We calculated the band gaps of 8 crystals of space group P3m1 using MS2 as implemented in GPAW, and the results are collected in the following table. The crystal structures used in these calculations had previously been relaxed at the r2SCAN+rVV10 level. Unlike the other columns, the mean atomic mass was obtained from the formula rather than from the calculations.

```
crystal      band gap (eV)  mean atomic mass (u)
GaBN2                1.210                 27.14
InBN2                0.000                 38.41
Ge2Sn3Pb3C4          0.000                 97.59
ScGaGe2Te5           0.000                 99.77
ScGe2SbTe5           0.426                105.55
GaGe2SbTe5           0.000                108.30
InGe2SbTe5           0.230                113.32
ScGe2BiTe5           0.659                115.24
```

In this set of crystals, knowing the mean atomic mass gives little indication of the band gap.